Formation energy, longitudinal speed of sound, transverse speed of sound and Poisson's ratio in crystals of space group C2/m

I calculated the formation energy, longitudinal speed of sound, transverse speed of sound and Poisson's ratio of 9 crystals of space group C2/m with MACE-MPA-0 in MACE, and the table below lists the results.

| crystal | formation energy (eV/atom) | longitudinal speed of sound (km/s) | transverse speed of sound (km/s) | Poisson's ratio |
|---|---|---|---|---|
| GaBiTe3 | -0.071 | 2.571 | 1.19 | 0.3628 |
| Ge3SnTe2Se2 | -0.189 | 3.779 | 2.10 | 0.2780 |
| Hf5Ti3N8 | -1.787 | 6.380 | 3.53 | 0.2803 |
| AlGaCu2O4 | -1.823 | 6.505 | 3.39 | 0.3140 |
| ScGa4In3O12 | -2.113 | 6.521 | 3.42 | 0.3096 |
| Ta6WC7 | -0.532 | 6.716 | 3.71 | 0.2802 |
| Hf2TaNbC4 | -0.857 | 7.122 | 4.23 | 0.2273 |
| Mg4SiSnO8 | -2.593 | 7.750 | 4.29 | 0.2797 |
| Y2Sc5N7 | -1.853 | 8.916 | 5.53 | 0.1869 |

I see the longitudinal speed of sound and the transverse speed of sound rising together in most cases: a crystal with a higher longitudinal speed of sound usually has a higher transverse speed of sound. Compare AlGaCu2O4 with Hf5Ti3N8: the first has the higher longitudinal speed of sound (6.505 km/s against 6.380 km/s) and still the lower transverse speed of sound (3.39 km/s against 3.53 km/s). The highest longitudinal speed of sound here belongs to Y2Sc5N7, at 8.916 km/s. At the other end is GaBiTe3, with 2.571 km/s.